# Crystals that contain titanium: minimum direct gaps

The following table gives minimum direct gaps for 7 crystals that contain titanium. These are calculated values, obtained with GPAW at the RPBE level. The geometries used here are those obtained from an earlier relaxation with LDA. Unlike the other columns, the mean atomic mass is fixed by the formula and not calculated.

```
crystal        structure  minimum direct gap (eV)  mean atomic mass (u)
ZrTiSn2O6           P4mm                    1.663                    47
TiO2            P4_2/mnm                    1.979                    27
ZrTiPb2O6           P4mm                    2.022                    65
Ca2LiLaTi4O12     I4/mmm                    2.108                    30
Ba2ZrTiO6         P4/mmm                    2.133                    51
Sr2ZrTiO6           P4mm                    2.421                    41
ZrTiGe2O6           P4mm                    2.430                    38
```

The largest minimum direct gap belongs to ZrTiGe2O6 (2.430 eV) and the smallest to ZrTiSn2O6 (1.663 eV). The mean atomic mass and the minimum direct gap do not appear to be related in any consistent way here. Going down the group, with only one element changing, the minimum direct gap does not move steadily in one direction: ZrTiGe2O6 2.430 eV, ZrTiSn2O6 1.663 eV, ZrTiPb2O6 2.022 eV.